Calculations with PBE, run in SIESTA 5.4.2, supplied the density, lattice parameter a and formation energy of the 14 crystals of space group R3m that contain carbon collected in the table below.

| crystal | density (g/cm³) | a (Å) | formation energy (eV/atom) |
|---|---|---|---|
| GePb2C | 7.692 | 4.17 | 1.00 |
| GeSn2C | 5.691 | 4.01 | 0.67 |
| NbSiC2 | 4.793 | 3.22 | 0.09 |
| Hf3GeSnC3 | 8.643 | 3.52 | 0.09 |
| Mg2Ag2CO | 5.463 | 4.03 | -0.03 |
| HfSiC2 | 7.167 | 3.32 | -0.06 |
| TiSiC2 | 3.468 | 3.20 | -0.12 |
| TiZnCS | 3.850 | 3.64 | -0.17 |
| HfWMoC2 | 12.527 | 3.16 | -0.23 |
| SiC | 3.127 | 3.11 | -0.24 |
| NbWC | 11.961 | 3.06 | -0.25 |
| TiTaSiC | 8.144 | 3.09 | -0.61 |
| TiTaAlC | 7.725 | 3.07 | -0.64 |
| Li2Mg2CO | 2.116 | 3.72 | -0.64 |

- In most cases, the crystals with the larger lattice parameter a are also the ones with the higher formation energy.
- Li2Mg2CO and TiSiC2 go against the tendency: Li2Mg2CO has the larger lattice parameter a of the two (3.72 Å against 3.20 Å), while its formation energy is lower (-0.64 eV/atom against -0.12 eV/atom).
- Although GeSn2C and Mg2Ag2CO share almost the same lattice parameter a, namely 4.01 Å and 4.03 Å, they differ markedly in formation energy, with 0.67 eV/atom and -0.03 eV/atom.

PBE usually gives volumes slightly larger than measured ones, and therefore densities that are slightly too low.